## Calculated density, lattice parameter a and lattice parameter b, crystals of space group Cmm2 that contain sulfur

Calculated values of density, lattice parameter a and lattice parameter b for 8 crystals of space group Cmm2 that contain sulfur are given below. All runs used PET-MAD-S 1.6 in UPET.

```
crystal,density (g/cm³),a (Å),b (Å)
NbCu3Se2S2,4.83,7.7721,8.0217
Zn3Cd3C2S2,5.88,7.3146,8.0827
In8Te6SeS,5.86,7.1375,11.9859
YScAg2S4,4.81,9.1232,9.1251
Zn3CdTe2S2,5.15,8.2586,8.3511
Cu3AsSe2S2,5.15,7.5987,7.6780
Mg3ZnSe2S2,3.17,8.0889,8.1364
MgZn2CdSe2S2,4.36,8.0005,8.0848
```

Crystals with a higher density mostly had a smaller lattice parameter a. YScAg2S4 and Mg3ZnSe2S2 were one exception. Although YScAg2S4 had the higher density (4.81 g/cm³, against 3.17 g/cm³ for Mg3ZnSe2S2), its lattice parameter a of 9.1232 Å was larger than the 8.0889 Å of Mg3ZnSe2S2. The highest density in the table was found for Zn3Cd3C2S2, at 5.88 g/cm³. The lowest density was that of Mg3ZnSe2S2, at 3.17 g/cm³.

Not all of these crystals have necessarily been made. Some exist only on paper, and the calculations did not decide the question.